The following table gathers calculated Debye temperature, volume per atom and Poisson's ratio for 9 crystals of space group Pm-3. The calculations were performed in Quantum ESPRESSO at the PBEsol level.

| crystal | elastic Debye temperature (K) | volume per atom (Å³) | Poisson's ratio |
|---|---|---|---|
| Nb6SnSb | 344.1 | 18.060 | 0.3364 |
| Nb6IrSn | 368.0 | 17.353 | 0.3172 |
| TaW7 | 340.5 | 16.161 | 0.3184 |
| AgPtMo6 | 358.8 | 15.305 | 0.3577 |
| PtIrMo6 | 373.4 | 15.115 | 0.3485 |
| AlPtMo6 | 461.8 | 15.078 | 0.2910 |
| PtRhMo6 | 392.9 | 15.051 | 0.3430 |
| CuPtMo6 | 421.9 | 14.761 | 0.3193 |
| Mo6SiGe | 507.8 | 14.538 | 0.2816 |

In most cases, the crystal with the higher Debye temperature of a given pair is the one with the smaller volume per atom. The tendency does not hold for Nb6SnSb and TaW7. Although the Debye temperature of Nb6SnSb is higher (344.1 K as against 340.5 K), its volume per atom of 18.060 Å³ is larger than the 16.161 Å³ of TaW7. The volume per atom ranges from 14.538 Å³ for Mo6SiGe to 18.060 Å³ for Nb6SnSb.